Calculated work function and maximum atomic spin moment for films that contain molybdenum

For 8 films that contain molybdenum, we calculated the work function and maximum atomic spin moment with PBEsol, using VASP. The results are given below. Structural relaxation had been carried out with PBE before the present calculations.

| crystal | crystal structure | film | work function (eV) | max. spin moment of an atom (μB) |
|---|---|---|---|---|
| TiMo2N3(11-20) | – | 9 Å, Ti at the surface | 3.77 | 0.364 |
| FeMo(110) | – | 9 Å, Fe at the surface | 4.39 | 2.584 |
| MoO2(100) | P4_2/mnm | 11.7 Å | 4.73 | 1.712 |
| CoMoSi(110) | half-Heusler | 9.8 Å | 4.74 | 0.000 |
| RuMo(110) | CsCl type | 6.6 Å | 4.74 | 0.226 |
| FePt2Mo(100) | – | 9 Å, Fe at the surface | 4.90 | 2.934 |
| NiPt2Mo(100) | – | 9 Å, Ni at the surface | 4.95 | 0.001 |
| Co3Mo(0001) | P6_3/mmc | 8.2 Å | 5.13 | 0.733 |

In this table, the work function and the maximum atomic spin moment vary largely independently of each other. FePt2Mo(100) and NiPt2Mo(100) are close in work function (4.90 eV versus 4.95 eV) but differ clearly in maximum atomic spin moment (2.934 μB versus 0.001 μB). The largest maximum atomic spin moment in the set belongs to FePt2Mo(100), at 2.934 μB, while CoMoSi(110) has the smallest maximum atomic spin moment, at 0.000 μB.